Table of work function and density of states near the Fermi level for films with (110) faces

The values in this table are work function and density of states near the Fermi level for 10 films with (110) faces, calculated in SIESTA at the WC level. All structures used here come from an earlier relaxation with PBEsol.

| crystal | crystal structure | film | work function (eV) | DOS within 0.2 eV of the Fermi level (states/eV per atom) |
|---|---|---|---|---|
| CoSi2(110) | – | 11 Å, Si at the surface | 4.8 | 0.451 |
| AlCoCu(110) | I4mm | 8.0 Å | 4.6 | 0.827 |
| Ta2RuW(110) | P4/mmm | 11.2 Å | 4.5 | 0.753 |
| MnNi(110) | CsCl type | 4.1 Å | 4.4 | 0.589 |
| TiRu2Si(110) | – | 15 Å, Si at the surface | 4.2 | 0.305 |
| Ti7Ru14Si5Sn2(110) | – | 15 Å, Sn at the surface | 4.1 | 0.397 |
| TaC(110) | zinc blende | 10.2 Å | 3.9 | 0.405 |
| ScTaGe4(110) | F222 | 4.4 Å | 3.8 | 0.600 |
| ScAg(110) | CsCl type | 7.2 Å | 3.1 | 1.123 |
| CaMgTa2N4(110) | – | 9 Å, Ca at the surface | 0.6 | 0.305 |

The work function is largest for CoSi2(110), with 4.8 eV, and smallest for CaMgTa2N4(110), with 0.6 eV. For these crystals, knowing the density of states near the Fermi level does not help much in guessing the work function.